Calculated bulk modulus, Poisson's ratio and mean nearest-neighbour distance for crystals of space group C222

All values in the table are calculated results: the bulk modulus, Poisson's ratio and mean nearest-neighbour distance of 15 crystals of space group C222, obtained with PET-OMat-S in UPET.

\begin{tabular}{lrrr}
\hline
crystal & bulk modulus (GPa) & Poisson's ratio & mean nearest-neighbour distance (Å) \\
\hline
PdPtSn8 & 50.0 & 0.3165 & 2.8298 \\
CoAuSn8 & 50.6 & 0.3206 & 2.7328 \\
Hg5TeSe2S2 & 41.7 & 0.3418 & 2.6791 \\
Zr3TiSi4Ge4 & 116.1 & 0.2174 & 2.6703 \\
TaV2Ge6 & 141.0 & 0.2396 & 2.6075 \\
ZrTaNb2Si8 & 160.0 & 0.2051 & 2.5892 \\
Al8Cu3Pt & 102.1 & 0.4047 & 2.5630 \\
Al2SbAs & 57.4 & 0.2542 & 2.5449 \\
TaVSi4 & 178.1 & 0.2077 & 2.5287 \\
Si11Sn & 90.2 & 0.3535 & 2.4899 \\
Si11Ge & 97.3 & 0.3110 & 2.4830 \\
Hf8C5N & 198.2 & 0.2417 & 2.2687 \\
ZrHf3O8 & 182.7 & 0.3704 & 2.0676 \\
ZrTiMo2O8 & 165.6 & 0.3863 & 2.0014 \\
Fe3CoB4 & 256.2 & 0.2779 & 1.9664 \\
\hline
\end{tabular}

Crystals with a higher bulk modulus mostly have a smaller mean nearest-neighbour distance. This does not hold for Zr3TiSi4Ge4 and Al2SbAs, though: the bulk modulus of Zr3TiSi4Ge4 is higher (116.1 GPa compared with 57.4 GPa), yet its mean nearest-neighbour distance is larger than that of Al2SbAs (2.6703 Å compared with 2.5449 Å). Likewise, for TaV2Ge6 and Si11Sn the bulk modulus is higher for TaV2Ge6 (141.0 GPa against 90.2 GPa), but the mean nearest-neighbour distance does not go along with it: 2.6075 Å for TaV2Ge6 is larger than 2.4899 Å for Si11Sn. For the 3 crystals in the table that contain tin, the mean bulk modulus comes to 63.6 GPa. For all the others it is 141.4 GPa.